**How crystals that contain potassium compare: band gap and effective electron mass**

FLEUR MaX-R8.1 was used to compute the band gap and effective electron mass of 6 crystals that contain potassium with revPBE. The table collects the results. A separate method, PBEsol, was used earlier to relax the crystal structures. The band gaps here come from revPBE. Such values are usually smaller than measured ones.

```
crystal,structure,band gap (eV),electron mass (mₑ)
KTaO3,cubic perovskite,2.3,0.41
CsKF2,P4/mmm,5.5,0.49
K4BrCl3,Im-3m,5.1,0.39
K4Br3Cl,Im-3m,4.6,0.36
KH,rock salt,3.7,0.53
Rb4KNaAu2O2,P4/mmm,0.5,0.37
```

At the top for band gap stands CsKF2, with 5.5 eV. At the bottom stands Rb4KNaAu2O2, with 0.5 eV. The band gap and the effective electron mass show no clear link in this table.